For 12 crystals of three elements, the table gives the effective electron mass and minimum direct gap as calculated in FLEUR at the LDA level. All structures had been relaxed beforehand with PBE. No calculation is needed for the mean atomic mass, since the formula determines it.

| crystal | structure | electron mass (mₑ) | minimum direct gap (eV) | mean atomic mass (u) |
|---|---|---|---|---|
| ScInN2 | P4/mmm | 0.087 | 0.59 | 46.95 |
| Zn2TeS | P-4m2 | 0.090 | 0.69 | 72.60 |
| Mg3Te2Se | P3m1 | 0.176 | 1.61 | 67.85 |
| InBN2 | P3m1 | 0.176 | 0.80 | 38.41 |
| Mg2PCl | P3m1 | 0.244 | 1.53 | 28.76 |
| ZrGeO4 | P-4m2 | 0.245 | 0.89 | 37.98 |
| HfSnO4 | P-4m2 | 0.273 | 1.75 | 60.20 |
| Sc2AlN3 | P-3m1 | 0.302 | 1.75 | 26.49 |
| K2IBr | P4/mmm | 0.307 | 2.99 | 71.25 |
| CsKF2 | P4/mmm | 0.479 | 4.75 | 52.50 |
| CaTiO3 | cubic perovskite | 0.551 | 2.24 | 27.19 |
| SrTiO3 | cubic perovskite | 0.552 | 2.09 | 36.70 |

- The minimum direct gap ranges from 0.59 eV for ScInN2 to 4.75 eV for CsKF2.
- Crystals with a larger minimum direct gap mostly have a larger effective electron mass as well.
- Mg3Te2Se and ZrGeO4 go against this tendency. Mg3Te2Se has the larger minimum direct gap (1.61 eV against 0.89 eV), yet its effective electron mass is smaller: 0.176 mₑ against 0.245 mₑ.